Minimum direct gaps, computed for crystals of two elements

Listed here are 16 crystals of two elements with their minimum direct gaps. The values come from calculations with LDA, run in FLEUR. All structures were first relaxed with PBE. The column of mean atomic masses is taken from the formulas and not from the calculations.

| crystal | mean atomic mass (u) | minimum direct gap (eV) |
|---|---|---|
| HfO2 (P4_2/mnm) | 70.2 | 3.7 |
| CdF2 (rutile) | 50.1 | 2.6 |
| MgF2 (Pbcn) | 20.8 | 6.7 |
| ZnSe (wurtzite) | 72.2 | 0.9 |
| PbTe (zinc blende) | 167.4 | 1.1 |
| RuSi (P2_13) | 64.6 | 0.3 |
| Si3N4 (P6_3/m) | 20.0 | 4.3 |
| SiO2 (P3_221) | 20.0 | 5.7 |
| Al2O3 (C2/m) | 20.4 | 4.6 |
| ZnS (P6_3mc) | 48.7 | 1.8 |
| RbF (P6_3/mmc) | 52.2 | 4.6 |
| TeO2 (P4_32_12) | 53.2 | 2.8 |
| HfO2 (I4_1/amd) | 70.2 | 4.5 |
| HfC (P6_3mc) | 95.3 | 0.8 |
| MgTe (wurtzite) | 76.0 | 2.1 |
| HfS2 (Pa-3) | 80.9 | 0.6 |

Of the crystals listed, MgF2 has the largest minimum direct gap, 6.7 eV, and RuSi the smallest, 0.3 eV. Crystals with a larger minimum direct gap tend to have a lower mean atomic mass. Against the trend, HfO2 (I4_1/amd) combines a larger minimum direct gap than ZnS (4.5 eV versus 1.8 eV) with a higher mean atomic mass (70.2 u versus 48.7 u).